Calculated maximum atomic spin moment and distance to the site's neighbours of point defects in crystals that contain oxygen

The following table holds calculated maximum atomic spin moment and distance to the site's neighbours for 10 point defects in crystals that contain oxygen. The calculations used PBE and were run in VASP.

| crystal | crystal structure | defect | max. spin moment of an atom (μB) | mean distance to neighbours (Å) |
|---|---|---|---|---|
| LaHO | P4/nmm | 12.5% N | 0.41 | 2.46 |
| HfGeO4 | I4_1/a | 12.5% Al | 0.09 | 1.81 |
| Li2AlGaO4 | C222_1 | Sn-doped, cell of 32 atoms | 0.21 | 2.09 |
| BaTiO3 | Amm2 | V-doped, cell of 30 atoms | 0.84 | 1.91 |
| SrFeO2 | P4/mmm | 12.5% P | 3.16 | 2.15 |
| CaMn2O4 | Fddd | Ni-doped, cell of 28 atoms | 3.50 | 2.10 |
| Ba2SnO4 | Pbam | Ga-doped, cell of 28 atoms | 0.28 | 2.37 |
| ScAlO3 | R3c | 25% Pb | 0.23 | 2.36 |
| Al2GaInO6 | R3 | 16.7% N | 0.52 | 2.00 |
| Mn2BiSbO6 | R3 | Pt-doped, cell of 30 atoms | 4.05 | 2.06 |

No crystal here exceeds Pt-doped Mn2BiSbO6 in maximum atomic spin moment, and none falls below HfGeO4 with 12.5% Al. In this table, the maximum atomic spin moment and the distance to the site's neighbours are not related in any clear way. Taking the 3 crystals that contain aluminium as a group, their mean maximum atomic spin moment is 0.32 μB, against 1.76 μB for all others.